For 12 point defects in crystals that contain gallium, the outward shift of the neighbours and gap between filled and empty levels were obtained from r2SCAN calculations in the unnamed plane-wave code and are collected in the following table.

```
crystal      crystal structure                                                      defect  mean outward shift of neighbours (Å)  gap between filled and empty levels (eV)
InGaZnO4                  Imma                         In-on-Ga antisite, cell of 28 atoms                                  0.13                                       2.3
Ga5As4P                   Imm2            P-on-As antisite (site 2 of 2), cell of 30 atoms                                 -0.06                                       1.2
GaCuHg2Se4               I-42m                                Se vacancy, cell of 31 atoms                                 -0.17                                       0.5
GaInAs2                   Amm2           Ga-on-In antisite (site 3 of 3), cell of 32 atoms                                 -0.13                                       0.3
Al2GaAs2P                 P3m1  As-on-Al antisite (next to 3 As and 1 P), cell of 24 atoms                                  0.14                                       0.1
Ga3In3SbAs5               P3m1           Sb-on-Ga antisite (site 1 of 3), cell of 48 atoms                                  0.20                                       0.0
Ga3InAs4                  Amm2                 As vacancy (next to 4 Ga), cell of 31 atoms                                  0.00                                       0.0
GaIn5Sb2P4                C222                          In-on-P antisite, cell of 24 atoms                                  0.17                                       0.0
Ga4In3Sb6As                 Cm                  Sb vacancy (site 2 of 6), cell of 27 atoms                                 -0.36                                       0.0
Ga2In3As5                  R3m                  Ga vacancy (site 1 of 2), cell of 39 atoms                                 -0.17                                       0.0
Al3Ga4Sb7                  R3m           Sb-on-Ga antisite (site 4 of 4), cell of 42 atoms                                  0.27                                       0.0
Ga2In4As3P3                 Cm                   P vacancy (site 3 of 3), cell of 35 atoms                                 -0.11                                       0.0
```

No consistent trend linking the outward shift of the neighbours to the gap between filled and empty levels can be identified from the values listed. Of all entries, the Sb-on-Ga antisite in Al3Ga4Sb7 shows the largest outward shift of the neighbours (0.27 Å) and the Sb vacancy in Ga4In3Sb6As the smallest (-0.36 Å).